The Young's modulus, Poisson's ratio and mean nearest-neighbour distance given here for 8 crystals of three elements are computed values. They come from MACE-MPA-0 calculations carried out with MACE.

\begin{tabular}{lrrrr}
\hline
crystal & structure & Young's modulus (GPa) & Poisson's ratio & mean nearest-neighbour distance (Å) \\
\hline
TiCrC & P3m1 & 222 & 0.308 & 2.02 \\
MnGa2O4 & spinel & 152 & 0.343 & 2.04 \\
Zr3HfN4 & Cmmm & 332 & 0.284 & 2.27 \\
CrAlNi6 & P4/mmm & 253 & 0.271 & 2.49 \\
TaAsP & C2/m & 208 & 0.296 & 2.49 \\
Ga2Pd3Pt3 & Fmmm & 151 & 0.351 & 2.78 \\
GaBiTe3 & C2/m & 27 & 0.363 & 2.87 \\
TmInAg2 & Heusler & 74 & 0.340 & 3.01 \\
\hline
\end{tabular}

Of all crystals listed, GaBiTe3 has the highest Poisson's ratio (0.363). CrAlNi6 has the lowest Poisson's ratio (0.271). Crystals with a higher Young's modulus tend to have a lower Poisson's ratio. The trend is not strict. Compare TiCrC with TaAsP. The Young's modulus is 222 GPa for TiCrC and 208 GPa for TaAsP. The Poisson's ratio, however, is 0.308 for TiCrC and 0.296 for TaAsP, so that of TiCrC is higher. Splitting the table helps here. The 3 crystals that contain gallium average 0.352 in Poisson's ratio, and the rest average 0.300.